## Computed maximum atomic spin moment, degree of spin polarisation near the Fermi level and density of states near the Fermi level of crystals that contain cobalt

The maximum atomic spin moment, degree of spin polarisation near the Fermi level and density of states near the Fermi level given here for 10 crystals that contain cobalt came from r2SCAN calculations run in VASP. The crystal structures had been relaxed with PBEsol before these calculations.

```
crystal                max. spin moment of an atom (μB)  degree of spin polarisation (%)  DOS within 0.2 eV of the Fermi level (states/eV per atom)
CrCoBr4 (Cmmm)                                      3.3                              100                                                      0.676
Co2Ni4PdPt (Pmmm)                                   2.1                               75                                                      1.025
ScCo5 (P6/mmm)                                      1.7                               73                                                      1.064
Co4Ni (Immm)                                        1.9                               70                                                      0.860
YCo2 (cubic Laves)                                  1.3                               70                                                      0.878
AlCoCu (half-Heusler)                               1.4                               66                                                      1.199
MnFeCo5Pt (Pmmm)                                    3.4                               53                                                      0.585
Nb2Co7 (C2/m)                                       1.6                               50                                                      1.171
CoCu5 (P2/m)                                        1.8                               39                                                      0.469
Mg2Fe3Co3C2 (P4mm)                                  2.3                               18                                                      0.689
```

- In most pairs of crystals, the one with the higher density of states near the Fermi level had the smaller maximum atomic spin moment.
- Mg2Fe3Co3C2 and CoCu5 did not fit this. The density of states near the Fermi level of Mg2Fe3Co3C2 was higher (0.689 states/eV per atom against 0.469 states/eV per atom), but its maximum atomic spin moment, 2.3 μB, was larger than the 1.8 μB of CoCu5.
- Although CrCoBr4 and Mg2Fe3Co3C2 were close in density of states near the Fermi level, at 0.676 states/eV per atom and 0.689 states/eV per atom, their maximum atomic spin moments of 3.3 μB and 2.3 μB were clearly apart.
- The maximum atomic spin moment ranged from 1.3 μB for YCo2 to 3.4 μB for MnFeCo5Pt.

Whether every crystal in this data set can be made was not shown by these calculations. Some are known only on paper.